Calculated surface energy and mean nearest-neighbour distance of 9 films with (010) faces (Stillinger-Weber, LAMMPS 22 Jul 2025).

| crystal | crystal structure | film | surface energy (J/m²) | mean nearest-neighbour distance (Å) |
|---|---|---|---|---|
| CdHg2Te3(010) | Imm2 | 6.9 Å | 0.4 | 2.7984 |
| Cd4HgTe4Se(010) | Imm2 | 11.4 Å | 0.6 | 2.7371 |
| Zn5HgTe6(010) | Cm | 13.0 Å | 0.7 | 2.6540 |
| ZnCdHg4Se6(010) | Cm | 19.2 Å | 0.5 | 2.5575 |
| Zn2Cd3TeSe4(010) | Cm | 8.6 Å | 0.8 | 2.5401 |
| Cd5HgS6(010) | Cm | 18.9 Å | 0.9 | 2.5273 |
| Zn2CdSe3(010) | Imm2 | 6.2 Å | 0.9 | 2.4847 |
| ZnCd2Se2S(010) | Cm | 8.4 Å | 0.9 | 2.4553 |
| Zn2SeS(010) | Pmc2_1 | 6.8 Å | 0.9 | 2.3852 |

The mean nearest-neighbour distance ranges from 2.3852 Å for Zn2SeS(010) to 2.7984 Å for CdHg2Te3(010). A higher surface energy tends to go with a smaller mean nearest-neighbour distance, with some exceptions. Cd4HgTe4Se(010) is an exception: its surface energy is higher than that of ZnCdHg4Se6(010) (0.6 J/m² against 0.5 J/m²), yet its mean nearest-neighbour distance is larger (2.7371 Å against 2.5575 Å).